We calculated the effective electron mass and density for 12 crystals of space group I-4m2 that contain oxygen and collected the results in the table below. The method was PBE, and the program was VASP 6.6.1.

```
crystal,electron mass (mₑ),density (g/cm³)
SiGeO4,0.37,4.6
ScTaO4,0.50,5.9
Hf2SiSnO8,0.54,7.2
Hf2SiGeO8,0.56,7.1
Hf2SiPbO8,0.59,7.9
LaTaSiGeO8,0.61,6.0
ZrHfSiSnO8,0.65,6.1
ZrTiO4,0.79,4.3
TaAlSi2O8,1.32,5.4
NbSi2BiO8,1.38,5.7
YTaSiGeO8,1.81,5.9
LuNbGe2O8,2.01,6.2
```

Looking down the density column, we found the largest value for Hf2SiPbO8 (7.9 g/cm³) and the smallest for ZrTiO4 (4.3 g/cm³). We looked for a trend between the density and the effective electron mass and did not find one in this table. We then looked at a series in which one element moved down its group while the rest stayed the same: Hf2SiGeO8 7.1 g/cm³, Hf2SiSnO8 7.2 g/cm³, Hf2SiPbO8 7.9 g/cm³. Here the density rose each time.